### Computed change in volume per atom, distance to the site's neighbours and substitution energy for selenium-doped crystals that contain sulfur

Using UPET with PET-OMAD-S, the change in volume per atom, distance to the site's neighbours and substitution energy were calculated for 14 selenium-doped crystals that contain sulfur, and the results are collected below.

| crystal | crystal structure | defect | change in volume (%) | mean distance to neighbours (Å) | substitution energy (eV) |
|---|---|---|---|---|---|
| CuS2 | Pa-3 | Se-doped, cell of 24 atoms | 1.2 | 2.18 | 0.23 |
| ZnHgS2 | P6_3mc | Se-doped, cell of 32 atoms | 0.9 | 2.50 | 0.13 |
| KCu4S3 | P4/mmm | Se-doped, cell of 32 atoms | 0.9 | 2.41 | 0.30 |
| Nb2CS | P6_3/mmc | Se-doped, cell of 32 atoms | 0.9 | 2.66 | 0.73 |
| CdZnS2 | P3m1 | Se-doped, cell of 36 atoms | 0.8 | 2.51 | 0.17 |
| CdS | zinc blende | Se-doped, cell of 32 atoms | 0.8 | 2.62 | 0.16 |
| Zn2HgS3 | P3m1 | Se-doped, cell of 36 atoms | 0.7 | 2.55 | 0.26 |
| Sn2TeS | R-3m | Se-doped, cell of 28 atoms | 0.7 | 2.97 | 0.00 |
| CdHgS2 | P3m1 | Se-doped, cell of 36 atoms | 0.7 | 2.63 | 0.06 |
| PbS | rock salt | Se-doped, cell of 32 atoms | 0.6 | 3.01 | 0.09 |
| SbAsTe2S | R3m | Se-doped, cell of 35 atoms | 0.4 | 2.93 | -0.13 |
| Cu3TeS3Cl | R3m | Se-doped, cell of 32 atoms | 0.0 | 2.36 | 1.25 |
| TeS3 | Im-3m | Se-doped, cell of 32 atoms | -1.2 | 2.61 | 0.12 |
| ReMoTe2S2 | Imm2 | Se-doped, cell of 24 atoms | -1.6 | 2.67 | -0.19 |

The table shows distance to the site's neighbours and substitution energy moving in opposite directions: where the distance to the site's neighbours is larger, the substitution energy is mostly lower. The tendency does not hold for Se-doped Nb2CS and Se-doped ZnHgS2. Although Se-doped Nb2CS has a larger distance to the site's neighbours (2.66 Å, against 2.50 Å for Se-doped ZnHgS2), its substitution energy of 0.73 eV is higher than the 0.13 eV of Se-doped ZnHgS2. Se-doped PbS and Se-doped ReMoTe2S2 also do not follow the trend. The distance to the site's neighbours is larger for Se-doped PbS (3.01 Å) than for Se-doped ReMoTe2S2 (2.67 Å), while the substitution energy of Se-doped PbS (0.09 eV) is higher than that of Se-doped ReMoTe2S2 (-0.19 eV).

Defect energies are stated for neutral defects, with atoms exchanged with the pure elements.